Formation energy, volume per atom and maximum atomic spin moment calculated for crystals that contain chromium

The table below gives the formation energy, volume per atom and maximum atomic spin moment of 12 crystals that contain chromium. All values were obtained from r2SCAN calculations carried out in VASP.

| crystal | structure | formation energy (eV/atom) | volume per atom (Å³) | max. spin moment of an atom (μB) |
|---|---|---|---|---|
| CrGe2Se3 | Immm | -0.30 | 21.0 | 3.846 |
| LaCrS3 | R-3c | -1.72 | 20.3 | 2.946 |
| Cr2FeS4 | spinel | -0.93 | 17.6 | 3.356 |
| CrNiPdPt | P2/m | -0.05 | 13.9 | 3.458 |
| Mn3CrCo4Ge4 | C2/m | -0.17 | 12.7 | 3.604 |
| Cr2AlN | P6_3/mmc | -0.39 | 11.7 | 2.414 |
| Sr2CrGeO6 | Fm-3m | -2.57 | 11.2 | 2.121 |
| MgCr4CoO8 | F-43m | -2.38 | 10.4 | 2.913 |
| CrCu2O4 | Imma | -1.31 | 10.2 | 2.449 |
| CrHO2 | I4/m | -1.84 | 9.9 | 2.902 |
| TiCrCN | Cm | -0.97 | 9.4 | 2.454 |
| Ti3CrAlN5 | Cm | -1.59 | 9.2 | 2.389 |

- In general, the volume per atom tends to be larger where the maximum atomic spin moment is larger.
- TiCrCN and Sr2CrGeO6 depart from this pattern: with 2.454 μB against 2.121 μB, TiCrCN has the larger maximum atomic spin moment, yet its volume per atom of 9.4 Å³ is smaller than the 11.2 Å³ found for Sr2CrGeO6.
- Mn3CrCo4Ge4 also departs from the trend when compared with LaCrS3, as it combines a larger maximum atomic spin moment (3.604 μB versus 2.946 μB) with a smaller volume per atom (12.7 Å³ versus 20.3 Å³).